Below, formation energy, effective hole mass and minimum direct gap for 10 crystals that contain thallium. All of it was calculated in GPAW 26.7.0 at the PBE level.

```json
[
  {"crystal": "Cs2LaTlCl6", "structure": "Fm-3m", "formation energy (eV/atom)": -2.02, "hole mass (mₑ)": 0.624, "minimum direct gap (eV)": 3.94},
  {"crystal": "Cs3Tl2Cl5", "structure": "P4/mmm", "formation energy (eV/atom)": -1.57, "hole mass (mₑ)": 2.208, "minimum direct gap (eV)": 3.69},
  {"crystal": "HfTl2As2S6", "structure": "P-3", "formation energy (eV/atom)": -0.63, "hole mass (mₑ)": 0.573, "minimum direct gap (eV)": 1.93},
  {"crystal": "Al2Tl2SO3", "structure": "R-3m", "formation energy (eV/atom)": -1.72, "hole mass (mₑ)": 0.944, "minimum direct gap (eV)": 1.88},
  {"crystal": "Cs2GaTlCl3F3", "structure": "R3m", "formation energy (eV/atom)": -1.75, "hole mass (mₑ)": 1.063, "minimum direct gap (eV)": 1.79},
  {"crystal": "LaLuTl2S4", "structure": "C2/m", "formation energy (eV/atom)": -1.48, "hole mass (mₑ)": 0.405, "minimum direct gap (eV)": 1.72},
  {"crystal": "Cs2TlBiBr6", "structure": "Fm-3m", "formation energy (eV/atom)": -1.33, "hole mass (mₑ)": 0.180, "minimum direct gap (eV)": 1.70},
  {"crystal": "TiTl2As2S6", "structure": "P-3", "formation energy (eV/atom)": -0.55, "hole mass (mₑ)": 0.505, "minimum direct gap (eV)": 1.05},
  {"crystal": "InTlTe2", "structure": "I4/mcm", "formation energy (eV/atom)": -0.36, "hole mass (mₑ)": 0.420, "minimum direct gap (eV)": 0.70},
  {"crystal": "RbTlSn2I6", "structure": "P4/mmm", "formation energy (eV/atom)": -0.80, "hole mass (mₑ)": 0.045, "minimum direct gap (eV)": 0.42}
]
```

As the minimum direct gap goes up, the effective hole mass mostly goes up with it. The trend fails for Cs2LaTlCl6 and Cs2GaTlCl3F3. Cs2LaTlCl6 leads in minimum direct gap, 3.94 eV to 1.79 eV, and yet its effective hole mass of 0.624 mₑ is smaller than the 1.063 mₑ of Cs2GaTlCl3F3. The mean minimum direct gap is 3.14 eV for the 3 crystals that contain chlorine and 1.34 eV for all the others.